### Band gaps for a set of crystals that contain magnesium

The table below lists the band gaps of 7 crystals that contain magnesium, calculated with HSE06 in VASP. The structures used here come from an earlier relaxation with PBEsol, not with the method of the present calculations. Unlike the other columns, the mean atomic mass comes straight from the formula and not from the calculations.

```
crystal        structure  mean atomic mass (u)  band gap (eV)
Mg2Cd2TeSeS2          Pm                    68            1.8
Mg2TeS             P-4m2                    52            2.5
MgSiN2            Pna2_1                    20            5.5
CaMg2As2           P-3m1                    48            1.9
BaSr3Mg2P3Cl3         Cm                    54            1.2
KMgP              P4/nmm                    31            2.6
Mg2SiO4           spinel                    20            6.8
```

With 6.8 eV, the band gap of Mg2SiO4 is the largest in this table. The band gap of BaSr3Mg2P3Cl3, 1.2 eV, is the smallest. In most cases, the crystals whose band gap is larger are those whose mean atomic mass is lower. Not every pair fits. Take Mg2Cd2TeSeS2 (band gap 1.8 eV, mean atomic mass 68 u) and BaSr3Mg2P3Cl3 (band gap 1.2 eV, mean atomic mass 54 u): Mg2Cd2TeSeS2 has the larger band gap, yet its mean atomic mass is higher.